### Computed minimum direct gaps of crystals of space group R3m

HSE06@PBE calculations in GPAW 26.7.0 supplied the minimum direct gaps of the 13 crystals of space group R3m in the following table. No relaxation was performed at this stage. The structures had already been relaxed with r2SCAN. Only the mean atomic mass is not a computed value. It is given by the formula of each crystal.

| crystal | minimum direct gap (eV) | mean atomic mass (u) |
|---|---|---|
| MgHgSe2 | 1.056 | 95.7 |
| GaBAsP | 1.959 | 46.6 |
| CdPbSeS | 1.797 | 107.7 |
| K4CdAsP | 1.402 | 53.5 |
| Cs4CdAsP | 1.520 | 107.1 |
| NaNbO3 | 5.199 | 32.8 |
| InAlSb2 | 0.967 | 96.3 |
| RbBrO3 | 5.244 | 42.7 |
| NaGeNO | 1.613 | 31.4 |
| Zn2TeS | 1.111 | 72.6 |
| KClO3 | 6.704 | 24.5 |
| WSiSn2O8 | 3.370 | 48.1 |
| Rb4CdAsP | 1.299 | 80.0 |

Sorting the table by mean atomic mass shows the minimum direct gap decreasing for the most part. The tendency fails for CdPbSeS relative to Zn2TeS: the mean atomic mass is higher for CdPbSeS (107.7 u, as against 72.6 u), whereas the minimum direct gap is larger (1.797 eV, as against 1.111 eV). KClO3 shows the largest minimum direct gap in the table (6.704 eV), InAlSb2 the smallest (0.967 eV).